Mean nearest-neighbour distance and effective hole mass of crystals that contain germanium

Calculated mean nearest-neighbour distance and effective hole mass for 16 crystals that contain germanium follow. Method: PBEsol, program: VASP.

| crystal | mean nearest-neighbour distance (Å) | hole mass (mₑ) |
|---|---|---|
| Sc2SiGeO7 (Cm) | 1.75 | 3.024 |
| Hf3Si2GeN8 (Pm) | 1.85 | 1.669 |
| Si2GeSnSe8 (P2) | 2.33 | 1.496 |
| Si5Ge7 (C2) | 2.39 | 0.294 |
| TiSi2GeO8 (Pm) | 1.82 | 1.510 |
| HfSiGeN4 (I2_12_12_1) | 1.81 | 1.051 |
| SiGeN2O (Cm) | 1.71 | 1.754 |
| MgGeAs2 (Pna2_1) | 2.47 | 0.174 |
| GeSnS4 (I-4) | 2.26 | 0.557 |
| SiGeSn2O8 (Pm) | 1.90 | 1.510 |
| ZrSiGe4N8 (R3m) | 1.93 | 0.785 |
| SiGe (Imm2) | 2.38 | 0.149 |
| La3AgGeS7 (P6_3) | 2.45 | 1.053 |
| Ba3Al3Si2GeH3 (R3) | 2.14 | 1.707 |
| Ga4Ge2SeS (I-4) | 2.43 | 0.131 |
| Mg2Ag4Ge2Te5S3 (P1) | 2.45 | 0.289 |

Crystals with a larger mean nearest-neighbour distance mostly have a smaller effective hole mass. The tendency does not hold for Ba3Al3Si2GeH3 and HfSiGeN4. Despite a larger mean nearest-neighbour distance (2.14 Å against 1.81 Å), Ba3Al3Si2GeH3 has a larger effective hole mass, 1.707 mₑ against 1.051 mₑ.

For the 4 crystals that contain oxygen, the mean effective hole mass comes to 1.950 mₑ. The other crystals give 0.780 mₑ. Effective hole mass ranges from 0.131 mₑ for Ga4Ge2SeS to 3.024 mₑ for Sc2SiGeO7.

Calculations like these say nothing about synthesis. Some of the crystals listed exist only on paper.